**Calculated bulk modulus, elastic constant C44 and mean nearest-neighbour distance across crystals of space group P3m1 that contain sulfur**

The table below collects the calculated bulk modulus, elastic constant C44 and mean nearest-neighbour distance of 9 crystals of space group P3m1 that contain sulfur, obtained with PBEsol in VASP 6.6.1.

```
crystal       bulk modulus (GPa)  C44 (GPa)  mean nearest-neighbour distance (Å)
BaTiS3                     66.83      35.24                                 2.56
Zn3HgS4                    71.58      23.53                                 2.34
MgZn2CdSe2S2               61.02      17.73                                 2.41
Zn3HgTe2S2                 54.59      15.46                                 2.43
CdHgS2                     60.73      13.90                                 2.53
Cd2Hg2SeS3                 58.12      13.48                                 2.55
Cd6TeSe3S2                 51.96      12.64                                 2.60
Cd2TeS                     48.46      11.79                                 2.60
Hg4TeS3                    52.85      10.97                                 2.58
```

A higher bulk modulus is, for the most part, accompanied by a higher elastic constant C44. An exception appears with Zn3HgS4 and BaTiS3. Although Zn3HgS4 has the higher bulk modulus (71.58 GPa against 66.83 GPa), its elastic constant C44 of 23.53 GPa is lower than the 35.24 GPa of BaTiS3. At the top of the range in bulk modulus stands Zn3HgS4 with 71.58 GPa, while Cd2TeS, with 48.46 GPa, sits at the bottom.